We calculated the band gap and ionisation energy of 7 films that contain zinc with WC in GPAW 26.7.0, and the table collects the results. Before these calculations, the crystal structures had been relaxed with PBE.

| crystal | crystal structure | film | band gap (eV) | ionisation energy (eV) |
|---|---|---|---|---|
| ZnBi2O6(001) | P4_2/mnm | 5.0 Å | 0.36 | 6.431 |
| ZnS(10-10) | wurtzite | 16.7 Å | 2.04 | 6.094 |
| Zn2SeS(11-20) | R3m | 5.9 Å | 2.16 | 5.915 |
| MgZnO2(11-20) | R3m | 6.5 Å | 2.00 | 5.683 |
| MgZn2CdTe4(010) | Cm | 6.7 Å | 1.80 | 5.390 |
| ZnTe(110) | zinc blende | 6.5 Å | 1.74 | 5.286 |
| ZnSe2(110) | Pa-3 | 4.5 Å | 0.99 | 5.211 |

No clear link between ionisation energy and band gap can be seen in these values. Among these crystals, ZnBi2O6(001) has the smallest band gap, 0.36 eV, while that of Zn2SeS(11-20) is largest, 2.16 eV.